## Point defects in crystals that contain oxygen: calculated distance to the site's neighbours and change in volume per atom

The table below lists the distance to the site's neighbours and change in volume per atom of 11 point defects in crystals that contain oxygen, as calculated with PET-OMat-S in UPET 0.3.1.

| crystal | crystal structure | defect | mean distance to neighbours (Å) | change in volume (%) |
|---|---|---|---|---|
| Li6Hf2O7 | C2/c | V-doped, cell of 30 atoms | 2.0018 | -3.3 |
| SiO2 | C2 | 25% Ag | 1.9816 | -2.9 |
| Ba2ZrHfO6 | P4/mmm | Ni-doped, cell of 40 atoms | 2.0838 | -1.5 |
| K2Ge2Pb2O7 | P-3 | Ba-doped, cell of 39 atoms | 2.7829 | -1.0 |
| La2SO2 | P-3m1 | 25% As, +3% biaxial strain in the (0001) plane | 3.1050 | 1.6 |
| HfSn3O8 | P2/m | 12.5% N | 2.1426 | 1.6 |
| SiGeO4 | Cmmm | Al-doped, cell of 24 atoms | 1.8985 | 1.9 |
| Hf2SiSnO8 | Pmmm | Bi-doped, cell of 36 atoms | 2.2576 | 2.3 |
| Mg2P2O7 | C2/m | 25% Ge | 1.7799 | 5.3 |
| RbMgBO3 | P6_3/mmc | Zn-doped, cell of 36 atoms | 1.8800 | 6.2 |
| Na6PbO5 | I4mm | 16.7% Cd | 2.2313 | 6.3 |

Within this set of crystals, the distance to the site's neighbours does not depend on the change in volume per atom in any evident manner. Looking at the change in volume per atom column, Na6PbO5 with 16.7% Cd stands at the top with 6.3 %, whereas V-doped Li6Hf2O7, at -3.3 %, has the smallest change in volume per atom of the table.